Calculated substitution energy, change in volume per atom and distance to the site's neighbours for lithium-doped crystals

Let's start with the table. It holds the substitution energy, change in volume per atom and distance to the site's neighbours of 12 lithium-doped crystals, all computed with PET-OMat-S in UPET.

| crystal | crystal structure | defect | substitution energy (eV) | change in volume (%) | mean distance to neighbours (Å) |
|---|---|---|---|---|---|
| SrCu2O3 | Cmmm | Li-doped, cell of 36 atoms | -2.05 | -0.57 | 2.0032 |
| ScSnSe2I | I-4m2 | Li-doped, cell of 25 atoms | -1.49 | -3.01 | 2.9685 |
| AgAu3 | Cu3Au type | Li-doped, cell of 32 atoms | -1.30 | -0.77 | 2.8937 |
| Cu8Ag3AuSn4 | Cm | Li-doped, cell of 32 atoms | -0.83 | -1.08 | 2.7946 |
| TiAg | P4/nmm | Li-doped, cell of 32 atoms | -0.07 | -0.33 | 2.9262 |
| NaCu2 | cubic Laves | Li-doped, cell of 24 atoms | -0.04 | 1.57 | 2.6380 |
| NaLaTi2O6 | I-42m | Li-doped, cell of 40 atoms | 0.14 | -0.48 | 2.7437 |
| Fe3Co2Ni | P-3m1 | Li-doped, cell of 36 atoms | 0.31 | -0.06 | 2.4514 |
| CaCdAu2 | Heusler | Li-doped, cell of 32 atoms | 0.43 | 0.15 | 3.1058 |
| Al2Cu | I4/mcm | Li-doped, cell of 24 atoms | 0.44 | 0.35 | 2.5773 |
| WSi2 | I4/mmm | Li-doped, cell of 27 atoms | 1.10 | 0.10 | 2.6481 |
| Mg2TiGeO6 | R3 | Li-doped, cell of 40 atoms | 2.74 | 0.53 | 2.2375 |

If you scan the change in volume per atom column, the top value belongs to Li-doped NaCu2 with 1.57 % and the bottom value to Li-doped ScSnSe2I with -3.01 %. If you sort by substitution energy, the change in volume per atom tends to climb along with it. It is a tendency, not a strict rule. One pair that breaks the pattern is Li-doped WSi2 and Li-doped NaCu2. The substitution energy of Li-doped WSi2 is 1.10 eV and that of Li-doped NaCu2 is -0.04 eV, yet the change in volume per atom of Li-doped WSi2, 0.10 %, is smaller than the 1.57 % of Li-doped NaCu2.